## Table of electron affinity and surface energy for films that contain chlorine

For 9 films that contain chlorine, the table shows the electron affinity and surface energy. These were obtained from PBE calculations in GPAW.

| crystal | crystal structure | film | electron affinity (eV) | surface energy (J/m²) |
|---|---|---|---|---|
| Cs2SnCl6(100) | Fm-3m | 7.6 Å | 4.299 | 0.1 |
| CuCl(10-10) | wurtzite | 6.6 Å | 4.026 | 0.0 |
| KCdCl3(010) | Pnma | 6.1 Å | 3.646 | 0.1 |
| Li3AgBrCl3(100) | I4mm | 5.2 Å | 3.126 | 0.1 |
| SrPbCl4(11-20) | R-3m | 7.5 Å | 2.803 | 0.2 |
| BaBrCl(100) | P4/nmm | 12.3 Å | 2.511 | 0.2 |
| SrClF(100) | P4/nmm | 6.2 Å | 1.808 | 0.5 |
| BaHfCCl(11-20) | R3m | 7.1 Å | 1.790 | 0.6 |
| Cs2BrCl(010) | C2/m | 10.2 Å | 1.416 | 0.2 |

Most crystals with a larger electron affinity have a lower surface energy. The rule is not strict. Compare SrClF(100) with Cs2BrCl(010). The electron affinity is larger for SrClF(100) (1.808 eV) than for Cs2BrCl(010) (1.416 eV). Still, the surface energy of SrClF(100) is higher, at 0.5 J/m² against 0.2 J/m². At the top of the range in electron affinity stands Cs2SnCl6(100), with 4.299 eV. At the bottom stands Cs2BrCl(010), with 1.416 eV.